## Band gap and effective hole mass for crystals that contain selenium

The band gap and effective hole mass of 16 crystals that contain selenium were calculated with LDA in GPAW 26.7.0 and are listed below. All structures were first relaxed with r2SCAN+D3(BJ).

<table>
<tr><th>crystal</th><th>structure</th><th>band gap (eV)</th><th>hole mass (mₑ)</th></tr>
<tr><td>Bi2Se2ICl</td><td>Pmn2_1</td><td>1.30</td><td>0.76</td></tr>
<tr><td>GaInSeS2</td><td>Cmc2_1</td><td>1.25</td><td>0.79</td></tr>
<tr><td>In4SeS3</td><td>P1</td><td>1.02</td><td>0.34</td></tr>
<tr><td>W2MoSe2S4</td><td>Cm</td><td>0.91</td><td>0.78</td></tr>
<tr><td>W2Se3S</td><td>C2/m</td><td>0.88</td><td>0.86</td></tr>
<tr><td>WMoSe4</td><td>Pmma</td><td>0.82</td><td>0.94</td></tr>
<tr><td>W3MoTe2Se2S4</td><td>Pm</td><td>0.65</td><td>1.02</td></tr>
<tr><td>PtSnSe2S2</td><td>P2/m</td><td>0.64</td><td>0.43</td></tr>
<tr><td>W3MoTeSe3S4</td><td>Pm</td><td>0.61</td><td>0.92</td></tr>
<tr><td>NbAuSe2O7</td><td>Cmcm</td><td>0.58</td><td>2.30</td></tr>
<tr><td>Mo4TeSe3S4</td><td>Pm</td><td>0.57</td><td>0.95</td></tr>
<tr><td>Ga3InSe3S</td><td>P3m1</td><td>0.52</td><td>0.21</td></tr>
<tr><td>In2SeS</td><td>Pnma</td><td>0.43</td><td>0.16</td></tr>
<tr><td>GaIn3Se3S</td><td>Pm</td><td>0.35</td><td>0.14</td></tr>
<tr><td>Pt2SnSe3S3</td><td>P3m1</td><td>0.32</td><td>1.08</td></tr>
<tr><td>NbCuSe2O7</td><td>Cmcm</td><td>0.32</td><td>2.42</td></tr>
</table>

Effective hole mass: maximum 2.42 mₑ (NbCuSe2O7), minimum 0.14 mₑ (GaIn3Se3S). No clear link between effective hole mass and band gap is visible here.